Values of effective hole mass and mean nearest-neighbour distance in crystals of three elements

This entry gives the calculated effective hole mass and mean nearest-neighbour distance for 6 crystals of three elements, obtained with LDA in VASP.

```
crystal  structure  hole mass (mₑ)  mean nearest-neighbour distance (Å)
Al3BAs4        R3m            0.19                                2.298
TaSbC2         R3m            0.57                                2.079
Ga3AlN4         Pm            0.60                                1.904
LuYO3         R-3c            0.76                                2.143
CsNa5S6       Amm2            1.12                                2.489
Hf3GeO8       Immm            1.74                                1.966
```

No crystal here exceeds Hf3GeO8 in effective hole mass (1.74 mₑ), and none falls below Al3BAs4 (0.19 mₑ). No clear pattern connects the effective hole masses in this table with the mean nearest-neighbour distances.